We calculated the net spin moments per atom of 11 crystals with the spinel structure with WC. The runs were done in SIESTA. The table shows the results. Relaxation of the structures was done earlier, with PBEsol. The calculations do not give the mean atomic mass. The formula does.

| crystal | net moment per atom (μB) | mean atomic mass (u) |
|---|---|---|
| Ga2CuO4 | 0.143 | 38 |
| Fe2CuO4 | 0.429 | 34 |
| Al2CoO4 | 0.429 | 25 |
| TiNi2O4 | 0.571 | 33 |
| V2CdSe4 | 0.571 | 76 |
| Cr2CuO4 | 0.714 | 33 |
| Fe2CoO4 | 0.714 | 34 |
| TiCo2O4 | 0.857 | 33 |
| Cr2CdSe4 | 0.857 | 76 |
| Mn2CoO4 | 1.000 | 33 |
| TiMn2O4 | 1.426 | 32 |

The net spin moment per atom varies without a clear pattern as the mean atomic mass changes. The 3 crystals that contain copper have a mean net spin moment per atom of 0.429 μB. The others have a mean of 0.803 μB. The net spin moment per atom is largest for TiMn2O4 (1.426 μB) and smallest for Ga2CuO4 (0.143 μB).